# A table of work function and density of states near the Fermi level for films with (001) faces

In this section we turn to 12 films with (001) faces, whose work function and density of states near the Fermi level were calculated with PBE using SIESTA and are set out in the table below. It should be said that the structures were not relaxed in these calculations but had been relaxed beforehand with LDA.

```
crystal      crystal structure                     film  work function (eV)  DOS within 0.2 eV of the Fermi level (states/eV per atom)
HfC(001)             rock salt                   11.4 Å                 3.9                                                       0.14
HfGe2(001)                Cmcm                    7.4 Å                 4.0                                                       0.34
CaGe(001)                 Cmcm                    7.9 Å                 3.2                                                       0.44
Ti3O5(001)                Cmcm                   14.6 Å                 2.9                                                       0.48
CuSe2(001)                Pa-3                    9.0 Å                 5.1                                                       0.65
W(001)                       –   14 Å, W at the surface                 3.6                                                       0.70
Ti2W7(001)                   –  14 Å, Ti at the surface                 2.6                                                       0.78
Nb2W7(001)                   –  14 Å, Nb at the surface                 3.3                                                       0.91
HfTiAg(001)                  –  12 Å, Hf at the surface                 3.6                                                       1.02
ZrTiAg(001)                  –  12 Å, Zr at the surface                 3.4                                                       1.03
Ru(001)                    fcc                   13.1 Å                 4.6                                                       1.31
Ti2Ag(001)                   –  12 Å, Ti at the surface                 3.3                                                       1.51
```

Among these crystals the density of states near the Fermi level is highest for Ti2Ag(001), at 1.51 states/eV per atom, and lowest for HfC(001), at 0.14 states/eV per atom. The density of states near the Fermi level and the work function of these crystals do not appear to be related in any clear way. Grouping the crystals shows a mean density of states near the Fermi level of 1.19 states/eV per atom for the 3 that contain silver, set against 0.64 states/eV per atom for all the others.